# The maximum gap near the Fermi level and defect formation energy of point defects in crystals that contain sulfur

This table covers 15 point defects in crystals that contain sulfur. Its columns show the maximum gap near the Fermi level and defect formation energy. Each value is the result of a calculation with r2SCAN, done in VASP.

```
crystal     crystal structure                                                           defect  max. gap near the Fermi level (eV)  defect formation energy (eV)
ZrHfTeS3                    –                              Zr vacancy, sheet, cell of 35 atoms                                0.64                         6.457
W2MoSeS5                    –  S-on-W antisite (next to 5 S and 1 Se), sheet, cell of 27 atoms                                0.42                         6.072
Zn4SeS3                  P3m1                        S vacancy (site 1 of 3), cell of 31 atoms                                1.55                         4.275
Zn2HgSeS2                P3m1                       Zn vacancy (site 1 of 4), cell of 35 atoms                                0.65                         3.481
GaCuS2                  I-42d                                Cu interstitial, cell of 33 atoms                                1.05                         2.886
MgZnCd4S6                P3m1                        S vacancy (site 2 of 6), cell of 35 atoms                                2.07                         2.854
LiHS                   Pmc2_1                        S vacancy (site 1 of 2), cell of 23 atoms                                4.35                         2.558
Zn6TeSe3S2                 Pm                                Se interstitial, cell of 25 atoms                                1.40                         2.515
Pb2SeS                   R-3m                                      S vacancy, cell of 27 atoms                                0.54                         2.456
PbSnS2                   Amm2                                     Pb vacancy, cell of 23 atoms                                1.01                         2.069
NaYS2                    R-3m                                Na interstitial, cell of 29 atoms                                2.77                         1.485
BaS2                     C2/c                                      S vacancy, cell of 23 atoms                                1.93                         0.959
BeCd3Se2S2               P3m1       S-on-Se antisite (next to 3 Be and 1 Cd), cell of 32 atoms                                1.34                         0.044
Cd5Te2SeS2                R3m                Se-on-Te antisite (site 1 of 2), cell of 30 atoms                                0.41                        -0.533
ScBiSO2                 P-6m2                              Sc-on-Bi antisite, cell of 30 atoms                                2.17                        -5.991
```

The defect formation energy and the maximum gap near the Fermi level vary here without a clear connection. The S vacancy in LiHS and the Se interstitial in Zn6TeSe3S2 nearly match in defect formation energy (2.558 eV and 2.515 eV). Their maximum gap near the Fermi level values, 4.35 eV and 1.40 eV, are far apart. On average, the maximum gap near the Fermi level is 0.90 eV for the 7 crystals that contain selenium, and 2.00 eV for the others. Two points about the defects. They are neutral, and their energies are for atoms exchanged with the pure elements.